## Table of computed Young's modulus and elastic constant C33 for crystals of three elements

For 18 crystals of three elements, the table reports the Young's modulus and elastic constant C33. All entries come from PET-MAD-S 1.6 calculations that we run in UPET 0.3.1.

| crystal | structure | Young's modulus (GPa) | C33 (GPa) |
|---|---|---|---|
| Si4Ge5Sn3 | P3m1 | 89.46 | 137.86 |
| ZrHfSi2 | P4/mmm | 118.07 | 316.96 |
| MgZnSe2 | R3m | 59.09 | 98.18 |
| TiV2H4 | I4_1/a | 128.69 | 207.92 |
| BaYMg4 | P-6m2 | 44.67 | 48.95 |
| Ti3AlGe2 | P6_3/mmc | 104.79 | 153.32 |
| YSc2N3 | P-3m1 | 337.97 | 381.54 |
| GaIn4N5 | R-3m | 233.96 | 391.02 |
| La2Br3Cl3 | P-6 | 44.61 | 67.76 |
| Ag3SCl | R3 | 22.40 | 51.01 |
| CdHgS2 | P4/mmm | 72.87 | 108.87 |
| Al3Ga3Cu2 | P-4m2 | 56.24 | 146.15 |
| HfGe5N8 | I-4 | 185.87 | 224.05 |
| AlAuN2 | R3m | 125.11 | 298.75 |
| GaIn2P3 | P3m1 | 91.19 | 139.50 |
| HgSnBi2 | R3m | 24.07 | 50.37 |
| HfMoC | P3m1 | 188.42 | 419.28 |
| Ti3WN4 | P-3m1 | 449.80 | 571.34 |

A higher elastic constant C33 mostly goes with a higher Young's modulus in this set. ZrHfSi2 and TiV2H4 illustrate a departure: the elastic constant C33 is 316.96 GPa for ZrHfSi2 and 207.92 GPa for TiV2H4, but the Young's modulus of ZrHfSi2 (118.07 GPa) is lower than that of TiV2H4 (128.69 GPa). Of all entries, Ti3WN4 shows the highest Young's modulus, at 449.80 GPa, while Ag3SCl shows the lowest Young's modulus, at 22.40 GPa.